I ran 15 crystals of two elements through the unnamed plane-wave code at the HSE06 level. The table gives their density of states near the Fermi level and density. The mean atomic mass only depends on the formula. It isn't one of the calculated values.

| crystal | structure | DOS within 0.2 eV of the Fermi level (states/eV per atom) | density (g/cm³) | mean atomic mass (u) |
|---|---|---|---|---|
| Al5Cu | Pmmm | 0.29 | 3.536 | 33 |
| Al2Co | antifluorite | 0.49 | 4.292 | 38 |
| Cr3Ge | P6_3/mmc | 0.46 | 7.909 | 57 |
| Zr2N | CdI2 type | 0.63 | 6.674 | 65 |
| Ti2Pd | P4/nmm | 0.75 | 6.881 | 67 |
| TaV6 | I4/mmm | 1.18 | 8.359 | 70 |
| VMo3 | Immm | 0.36 | 9.521 | 85 |
| Nb8Cr | I4/mmm | 1.08 | 8.568 | 88 |
| SnSe | CsCl type | 0.44 | 6.842 | 99 |
| Pd5Sn | R32 | 0.41 | 11.531 | 108 |
| PtRu3 | Cu3Au type | 0.74 | 15.161 | 125 |
| TaGe | rock salt | 0.49 | 11.861 | 127 |
| W5Mo3 | P4/mmm | 0.38 | 15.995 | 151 |
| Au7Sn | Fm-3m | 0.27 | 17.076 | 187 |
| TaPt5 | C2/m | 0.43 | 20.791 | 193 |

I see no clear link between density of states near the Fermi level and mean atomic mass in this table. Of all these crystals, TaV6 has the highest density of states near the Fermi level and Au7Sn the lowest. The values are 1.18 states/eV per atom and 0.27 states/eV per atom.